I calculated the Fermi velocity, net spin moment per atom and density of states near the Fermi level of 6 crystals that contain aluminium with WC in SIESTA 5.4.2, and the table below lists the results. The geometries come from an earlier relaxation with PBE.

| crystal | structure | mean Fermi velocity (×10⁵ m/s) | net moment per atom (μB) | DOS within 0.2 eV of the Fermi level (states/eV per atom) |
|---|---|---|---|---|
| AlCoCu | P3m1 | 2.5 | 0.4 | 0.885 |
| Al2CoCu | R3m | 3.1 | 0.3 | 0.774 |
| AlCo | R-3m | 3.3 | 0.3 | 0.924 |
| AlCoAg | P3m1 | 3.0 | 0.4 | 0.792 |
| MnAlNiPd | P4mm | 5.1 | 1.1 | 0.525 |
| AlCoNi | P3m1 | 2.2 | 0.5 | 1.048 |

The density of states near the Fermi level and the net spin moment per atom appear unrelated here.